This memo reports volume per atom, formation energy and band gap for 8 crystals that contain lead. All values come from r2SCAN calculations in VASP.

| crystal | structure | volume per atom (Å³) | formation energy (eV/atom) | band gap (eV) |
|---|---|---|---|---|
| ZrTi2Pb3O9 | Cmmm | 13.009 | −2.6103 | 2.47 |
| SrSn2PbO6 | P-6m2 | 15.208 | −1.7162 | 3.06 |
| CsRbPb2Br6 | P4/mmm | 41.660 | −1.5612 | 2.04 |
| Ti4AlPbC2 | P-6m2 | 14.727 | −0.7571 | 0.00 |
| Pb6Te3Se2S | C2/m | 31.542 | −0.5819 | 0.89 |
| Cd2SnPb2Te5 | R3m | 31.531 | −0.4146 | 0.00 |
| Mn3Pb | P4mm | 17.910 | 0.1273 | 0.00 |
| Si3Sn6Pb | Cm | 30.626 | 0.1387 | 0.00 |

The formation energy and the band gap mostly move in opposite directions across the table. The trend fails for SrSn2PbO6 against ZrTi2Pb3O9: SrSn2PbO6 leads in formation energy (−1.7162 eV/atom against −2.6103 eV/atom), but its band gap is larger (3.06 eV against 2.47 eV).